Calculated surface energy, minimum direct gap and mean nearest-neighbour distance: films with (101) faces

The surface energy, minimum direct gap and mean nearest-neighbour distance in the following table are calculated values. They were obtained with r2SCAN+rVV10 in the unnamed code for 7 films with (101) faces.

```
crystal	crystal structure	film	surface energy (J/m²)	minimum direct gap (eV)	mean nearest-neighbour distance (Å)
SrAlGaSe4(101)	P4/nbm	7.2 Å	0.7	2.416	2.4342
Ba3Lu2O6(101)	I4/mmm	8.4 Å	0.9	3.000	2.2436
Ba3Sc2O6(101)	I4/mmm	8.1 Å	0.9	3.174	2.1858
HfGeO4(101)	I4_1/a	13.2 Å	2.1	4.179	1.8156
YVO4(101)	I4_1/a	9.1 Å	1.3	3.461	1.7967
ZrSiO4(101)	I4_1/a	12.9 Å	2.0	4.096	1.7160
BeO(101)	P4_2/mnm	11.6 Å	2.1	6.175	1.5705
```

On the whole, the minimum direct gap rises with the surface energy: where the surface energy is higher, the minimum direct gap is mostly larger too.